Listed are 6 crystals of space group Cmcm that contain hydrogen with their lattice parameter c, volume per atom and formation energy, as calculated in UPET with PET-MAD-S 1.6.

| crystal | c (Å) | volume per atom (Å³) | formation energy (eV/atom) |
|---|---|---|---|
| NaBH4 | 6.51 | 9.80 | -0.3294 |
| AlH3 | 6.58 | 9.80 | -0.0222 |
| MgZnHF3 | 6.30 | 10.72 | -2.4089 |
| LiAgPdH2 | 4.46 | 10.78 | -0.1897 |
| ZrSnH3 | 5.87 | 12.03 | -0.2236 |
| ZrPbH3 | 5.97 | 13.32 | -0.1637 |

A tendency showed between volume per atom and lattice parameter c: as one rose, the other mostly fell. Against this tendency, ZrPbH3 had a larger volume per atom than LiAgPdH2 (13.32 Å³ and 10.78 Å³) but a larger lattice parameter c (5.97 Å and 4.46 Å). In lattice parameter c, the table spanned 4.46 Å (LiAgPdH2) to 6.58 Å (AlH3).